# Calculated mean nearest-neighbour distance and effective hole mass of crystals of space group Pmmm

Using VASP 6.6.1 at the PBEsol level, the mean nearest-neighbour distance and effective hole mass were worked out for 6 crystals of space group Pmmm, as the table shows.

\begin{tabular}{lrr}
\hline
crystal & mean nearest-neighbour distance (Å) & hole mass (mₑ) \\
\hline
HfTiO4 & 1.9953 & 2.19 \\
Zr2HfGeO8 & 2.0145 & 2.02 \\
Hf2GeSnO8 & 1.9738 & 1.69 \\
SrTiSnPbO6 & 2.1332 & 0.58 \\
CsSnIBrCl & 3.0928 & 0.35 \\
Cs2Pb2I2BrCl3 & 3.1325 & 0.15 \\
\hline
\end{tabular}

Broadly, the crystals with the larger mean nearest-neighbour distances were those with the smaller effective hole masses. One exception was HfTiO4 compared with Hf2GeSnO8. Its mean nearest-neighbour distance was larger, at 1.9953 Å versus 1.9738 Å, but its effective hole mass, at 2.19 mₑ, was larger than the 1.69 mₑ of Hf2GeSnO8. No crystal in the table exceeded the mean nearest-neighbour distance of Cs2Pb2I2BrCl3, which came to 3.1325 Å, and none fell below the 1.9738 Å of Hf2GeSnO8.